## Calculated gap between filled and empty levels, distance to the site's neighbours and maximum atomic spin moment of point defects in crystals that contain sulfur

For 7 point defects in crystals that contain sulfur, the table reports gap between filled and empty levels, distance to the site's neighbours and maximum atomic spin moment as obtained from calculations with r2SCAN. These calculations were carried out in VASP 6.6.1.

<table>
<tr><th>crystal</th><th>crystal structure</th><th>defect</th><th>gap between filled and empty levels (eV)</th><th>mean distance to neighbours (Å)</th><th>max. spin moment of an atom (μB)</th></tr>
<tr><td>SiS2</td><td>I-42d</td><td>Sb-doped, cell of 24 atoms</td><td>0.2</td><td>2.5007</td><td>0.132</td></tr>
<tr><td>WSeS</td><td>–</td><td>25% Bi, sheet</td><td>0.0</td><td>2.8769</td><td>0.152</td></tr>
<tr><td>Cu2WS4</td><td>–</td><td>12.5% As, sheet</td><td>0.3</td><td>2.3948</td><td>0.238</td></tr>
<tr><td>ZrPtSe2S2</td><td>–</td><td>25% I, sheet</td><td>0.1</td><td>3.1730</td><td>0.266</td></tr>
<tr><td>MoSeS</td><td>–</td><td>8.33% Bi, sheet</td><td>0.3</td><td>2.7537</td><td>0.364</td></tr>
<tr><td>AgGaS2</td><td>I-42d</td><td>25% Pt</td><td>0.2</td><td>2.4125</td><td>0.533</td></tr>
<tr><td>CuCSN</td><td>R3m</td><td>25% Co</td><td>1.5</td><td>1.8878</td><td>1.779</td></tr>
</table>

Across the table, the gap between filled and empty levels is largest for CuCSN with 25% Co and smallest for WSeS with 25% Bi. The two values are 1.5 eV and 0.0 eV. The data show a tendency for the gap between filled and empty levels and the distance to the site's neighbours to move in opposite directions. A crystal with a larger gap between filled and empty levels mostly has a smaller distance to the site's neighbours. One exception concerns MoSeS with 8.33% Bi and AgGaS2 with 25% Pt. Of the two, MoSeS with 8.33% Bi has the larger gap between filled and empty levels, at 0.3 eV compared with 0.2 eV. Its distance to the site's neighbours of 2.7537 Å is nevertheless larger than the 2.4125 Å found for AgGaS2 with 25% Pt.